## Calculated formation energy and mean nearest-neighbour distance for crystals that contain aluminium

For each of 10 crystals that contain aluminium, the table gives the formation energy and mean nearest-neighbour distance as calculated with PET-MAD-S 1.6 in UPET 0.3.1.

| crystal | structure | formation energy (eV/atom) | mean nearest-neighbour distance (Å) |
|---|---|---|---|
| Al4Sb3P | Cm | -0.3298 | 2.5320 |
| AlIn6 | C2/m | 0.0650 | 3.0628 |
| LiAlSi | half-Heusler | -0.2405 | 2.5613 |
| AlIn3AsP3 | R3m | -0.4447 | 2.4643 |
| Al3Ga2InAs2P4 | P1 | -0.5643 | 2.3947 |
| Al5AgS8 | F-43m | -1.1504 | 2.3456 |
| ScAl2InN4 | P2/m | -1.1821 | 2.1083 |
| ZrTaAl2 | P3m1 | -0.0522 | 2.8529 |
| AlH2F | P4/mmm | -1.2376 | 1.7112 |
| AlBSbN | R3m | 0.0626 | 1.9943 |

On the whole, the formation energy rises with the mean nearest-neighbour distance. For AlIn3AsP3 and AlBSbN the order is different: AlIn3AsP3 has the larger mean nearest-neighbour distance (2.4643 Å versus 1.9943 Å), while its formation energy (-0.4447 eV/atom) is lower than that of AlBSbN (0.0626 eV/atom). AlIn6 has the largest mean nearest-neighbour distance (3.0628 Å), while AlH2F has the smallest mean nearest-neighbour distance (1.7112 Å).